# Computed distance to the site's neighbours and change in volume per atom of point defects in crystals that contain nitrogen

PBE calculations with VASP were performed for 17 point defects in crystals that contain nitrogen, and the resulting distance to the site's neighbours and change in volume per atom are given in the table.

| crystal | crystal structure | defect | mean distance to neighbours (Å) | change in volume (%) |
|---|---|---|---|---|
| Ga4P3N | Cm | 8.33% C | 2.033 | −3.44 |
| B2AsN | P-4m2 | 10% S | 1.939 | −0.97 |
| Zr3TiN4 | R-3m | Sc-doped, cell of 32 atoms | 2.260 | −0.40 |
| ZrHf4N5 | Immm | 20% O | 2.303 | 0.07 |
| InN | wurtzite | C-doped, cell of 36 atoms | 2.190 | 0.47 |
| AlIn5N6 | P3m1 | O-doped, cell of 48 atoms | 2.234 | 0.54 |
| TiNbN2 | Pmm2 | 12.5% C | 2.207 | 0.93 |
| Ga2PN | P3m1 | 25% S, −4.5% biaxial strain in the (0001) plane | 2.356 | 0.95 |
| SiGe5N8 | R-3m | C-doped, cell of 28 atoms | 1.978 | 0.96 |
| Mg3Al2N4 | C2/c | 8.33% Na | 2.502 | 1.36 |
| YScIn2N4 | Cm | 12.5% Pb | 2.485 | 1.75 |
| Al2InN3 | P3m1 | Cd-doped, cell of 36 atoms | 2.268 | 1.81 |
| Sc3AlGa2N6 | P3m1 | Hg-doped, cell of 36 atoms | 2.317 | 2.16 |
| ScGaN2 | R-3m | Cd-doped, cell of 28 atoms | 2.332 | 2.68 |
| Ga3AlN4 | Pm | Si-doped, cell of 32 atoms | 2.270 | 4.77 |
| YScInN3 | Cmcm | S-doped, cell of 24 atoms | 2.595 | 6.12 |
| TaNb2N3 | Pmn2_1 | 16.7% S | 2.388 | 7.00 |

- With 2.595 Å, the distance to the site's neighbours of S-doped YScInN3 is the largest in the set. The smallest distance to the site's neighbours, 1.939 Å, is calculated for B2AsN with 10% S.
- A larger change in volume per atom is generally accompanied by a larger distance to the site's neighbours, although the trend is not strict.
- One counterexample is found in C-doped SiGe5N8, whose change in volume per atom is larger than that of Sc-doped Zr3TiN4 (0.96 % against −0.40 %) while its distance to the site's neighbours is smaller (1.978 Å against 2.260 Å).
- Averaged over the 4 crystals that contain scandium, the distance to the site's neighbours amounts to 2.432 Å. The average over the rest of the table is 2.225 Å.